### Table of elastic constant C11 and Debye temperature for crystals that contain arsenic

Below are the elastic constant C11 and Debye temperature of 16 crystals that contain arsenic. The values come from SevenNet-0 calculations done in SevenNet, not from measurement. Unlike the other columns, the mean atomic mass is simply worked out from the formula.

```
crystal          structure  C11 (GPa)  mean atomic mass (u)  elastic Debye temperature (K)
Os2As2O7             Fd-3m      335.4                  58.4                          468.9
NiAs2O6              P-31m      316.0                  33.8                          527.9
NiGeAs        half-Heusler      148.5                  68.7                          202.5
NiAs2                 Pa-3      144.4                  69.5                          241.3
YAs              rock salt      144.2                  81.9                          286.3
BaFe2AsP              I4mm      138.4                  71.0                          281.7
Al5As4P                I-4      117.3                  46.6                          385.3
Li3LaAsP              P3m1      109.0                  44.3                          356.9
EuZn2AsP              P3m1       95.4                  77.7                          228.0
In2AsP               P-4m2       85.0                  83.9                          230.7
Al3Sb2As              P3m1       81.2                  66.6                          251.3
AlGaSbAs               R3m       75.5                  73.3                          234.9
Al2Ga5Sb4As3           R3m       74.5                  79.6                          221.1
GaInAs2              I-42d       71.4                  83.6                          222.5
Ga2SbAs              P-4m2       70.5                  84.0                          207.2
In5As4P                I-4       66.2                  90.5                          204.1
```

- At the top of the range in Debye temperature sits NiAs2O6 with 527.9 K, and at the bottom NiGeAs with 202.5 K.
- In most cases, the crystal with the higher mean atomic mass has the lower Debye temperature.
- An example that does not fit is YAs, whose mean atomic mass (81.9 u) is higher than that of NiGeAs (68.7 u), although its Debye temperature (286.3 K) is higher than that of NiGeAs (202.5 K).
- Comparing In2AsP with Al2Ga5Sb4As3 gives another case of this kind. The mean atomic mass is higher for In2AsP, 83.9 u against 79.6 u for Al2Ga5Sb4As3, but the Debye temperature of In2AsP, at 230.7 K, is higher than the 221.1 K found for Al2Ga5Sb4As3.